Data memo: elastic constant C44, lattice parameter a, shear modulus and formation energy of crystals of space group Im-3

Below are calculated values of elastic constant C44, lattice parameter a, shear modulus and formation energy for 7 crystals of space group Im-3. All calculations used MACE-MPA-0 in MACE.

```
crystal      C44 (GPa)  a (Å)  shear modulus (GPa)  formation energy (eV/atom)
Mg3Hf4SnO12      79.93  7.852                   95                     -3.1136
CaCu3Os4O12      34.88  7.538                   54                     -1.1432
Hf4Cu3SnO12      72.00  7.808                   87                     -2.4861
Hf4Zn3SnO12      61.76  7.867                   80                     -2.7263
NbAl12           39.14  7.603                   38                     -0.1143
Hf4Cd3SnO12      69.11  8.062                   80                     -2.6759
Hf4Hg3SnO12      44.01  8.118                   59                     -2.4264
```

The extremes of elastic constant C44 are 79.93 GPa for Mg3Hf4SnO12 and 34.88 GPa for CaCu3Os4O12. Crystals with a higher elastic constant C44 mostly have a higher shear modulus as well. One exception is NbAl12 against CaCu3Os4O12: NbAl12 has the higher elastic constant C44 (39.14 GPa against 34.88 GPa), yet its shear modulus is lower (38 GPa against 54 GPa). The elastic constant C44 is not monotonic down the group in the series Hf4Zn3SnO12 61.76 GPa, Hf4Cd3SnO12 69.11 GPa, Hf4Hg3SnO12 44.01 GPa.